Calculations with WC in Quantum ESPRESSO give the mean nearest-neighbour distance and band gap of the 17 crystals of three elements shown in the table. Note on the columns: the mean atomic mass is obtained from the formula, not from the calculations.

\begin{tabular}{lrrr}
\hline
crystal & mean atomic mass (u) & mean nearest-neighbour distance (Å) & band gap (eV) \\
\hline
Na2WO4 (spinel) & 42.0 & 1.9696 & 4.9 \\
BaZrO3 (I4/mcm) & 55.3 & 2.2448 & 3.2 \\
YAlO3 (cubic perovskite) & 32.8 & 1.9938 & 2.8 \\
Tl2SnCl6 (Fm-3m) & 82.2 & 2.6737 & 2.2 \\
LaNbO4 (P-4m2) & 49.3 & 2.1568 & 1.4 \\
InAlSb2 (P-4m2) & 96.3 & 2.7124 & 0.5 \\
Sr3BiN (Pm-3m) & 97.2 & 2.8023 & 0.2 \\
Cd3SeO2 (P-3m1) & 74.7 & 2.4621 & 0.0 \\
Y3ZrN4 (Cmmm) & 51.7 & 2.3469 & 0.0 \\
In2SbP (P-4m2) & 95.6 & 2.6412 & 0.0 \\
ZrRu2Sn (Heusler) & 103.0 & 2.7743 & 0.0 \\
LaNiC2 (Amm2) & 55.4 & 1.8652 & 0.0 \\
BaVO3 (cubic perovskite) & 47.3 & 2.1174 & 0.0 \\
CrAlFe2 (Heusler) & 47.7 & 2.4264 & 0.0 \\
AlGaO3 (cubic perovskite) & 28.9 & 1.9729 & 0.0 \\
MgSnN2 (R3m) & 42.8 & 2.0505 & 0.0 \\
Sc3PbC (Pm-3m) & 70.8 & 2.4423 & 0.0 \\
\hline
\end{tabular}

The largest mean nearest-neighbour distance in the table belongs to Sr3BiN, with 2.8023 Å. The smallest belongs to LaNiC2, with 1.8652 Å. In general, the larger the mean nearest-neighbour distance, the higher the mean atomic mass, although the trend is not strict. The trend does not hold for every pair. BaVO3 has the larger mean nearest-neighbour distance (2.1174 Å against 1.8652 Å), yet its mean atomic mass is lower than that of LaNiC2 (47.3 u against 55.4 u).